The table lists the band gap, ionisation energy and electron affinity of 6 films that contain phosphorus, calculated with r2SCAN+D3(BJ) in GPAW 26.7.0. All structures come from an earlier relaxation with r2SCAN.

```
crystal         crystal structure    film  band gap (eV)  ionisation energy (eV)  electron affinity (eV)
AlP(10-10)               wurtzite  10.0 Å          2.190                   5.926                   3.736
AlGa2As2P(010)               Imm2   7.9 Å          1.414                   5.476                   4.061
AlGaPN(11-20)                P3m1   8.7 Å          1.099                   5.192                   4.093
Al3As2P(100)                I-4m2  10.0 Å          1.196                   5.684                   4.488
AlGaInP3(010)                  Cm   5.9 Å          0.911                   5.708                   4.797
BP(110)               zinc blende  11.2 Å          0.470                   5.735                   5.266
```

Across these crystals, the ionisation energy gives no clear guide to the electron affinity. AlP(10-10) has the highest ionisation energy in the table (5.926 eV). The lowest belongs to AlGaPN(11-20) (5.192 eV).